**Calculated lattice parameter c and mean nearest-neighbour distance of crystals of space group I-42d that contain selenium**

The following table summarises calculated lattice parameter c and mean nearest-neighbour distance for 12 crystals of space group I-42d that contain selenium, obtained with LDA in GPAW. The mean atomic mass given in the table is not a calculated result but follows directly from the chemical formula.

| crystal | c (Å) | mean nearest-neighbour distance (Å) | mean atomic mass (u) |
|---|---|---|---|
| MgCdSe2 | 11.911 | 2.555 | 74 |
| LiTlSe2 | 11.894 | 2.521 | 92 |
| TlCuSe2 | 11.627 | 2.437 | 106 |
| Al2GeSe | 11.479 | 2.442 | 51 |
| InCuSe2 | 11.470 | 2.423 | 84 |
| Mg2SeS | 11.437 | 2.455 | 40 |
| GaAgSe2 | 11.062 | 2.451 | 84 |
| GaCuSe2 | 10.997 | 2.373 | 73 |
| AlCuSe2 | 10.947 | 2.373 | 62 |
| LiGaSe2 | 10.734 | 2.421 | 59 |
| CuBSe2 | 9.579 | 2.131 | 58 |
| SiSe2 | 9.102 | 2.280 | 62 |

- The lattice parameter c and the mean nearest-neighbour distance broadly rise together. Where the lattice parameter c is larger, the mean nearest-neighbour distance is usually larger too.
- A counterexample is provided by TlCuSe2, whose lattice parameter c of 11.627 Å is larger than the 11.437 Å of Mg2SeS, while its mean nearest-neighbour distance of 2.437 Å is smaller than that of Mg2SeS, which is 2.455 Å.
- A further exception is found in InCuSe2 and GaAgSe2. With 11.470 Å, InCuSe2 has a larger lattice parameter c than GaAgSe2, which has 11.062 Å, but the mean nearest-neighbour distance of InCuSe2, 2.423 Å, is smaller than the 2.451 Å of GaAgSe2.
- The two ends of the range in mean nearest-neighbour distance are marked by MgCdSe2, with 2.555 Å, and by CuBSe2, with 2.131 Å.